Calculated values of Young's modulus and elastic constant C13 are given below for 11 crystals of three elements. All were obtained with PBE+D3(BJ) in the unnamed code.

| crystal | Young's modulus (GPa) | C13 (GPa) |
|---|---|---|
| Sc2Br3Cl3 (R3) | 21.47 | 3.3 |
| Cd2PCl (R3m) | 21.94 | 16.0 |
| In8Se5S3 (P3m1) | 39.20 | 13.6 |
| HfTeS (P6_3mc) | 39.98 | 14.0 |
| GaInS2 (P-6m2) | 45.49 | 11.2 |
| Ga3InSe4 (P3m1) | 45.63 | 11.4 |
| ZrPt3Se8 (P-3m1) | 62.42 | 32.7 |
| HfMoS4 (P-6m2) | 67.06 | 8.7 |
| ZrTiSe4 (P-3m1) | 67.47 | 13.2 |
| PtSnS4 (P-3m1) | 71.58 | 22.9 |
| MoSeS (P3m1) | 103.65 | 12.2 |

A clear connection between the elastic constant C13 and the Young's modulus is not apparent in these data.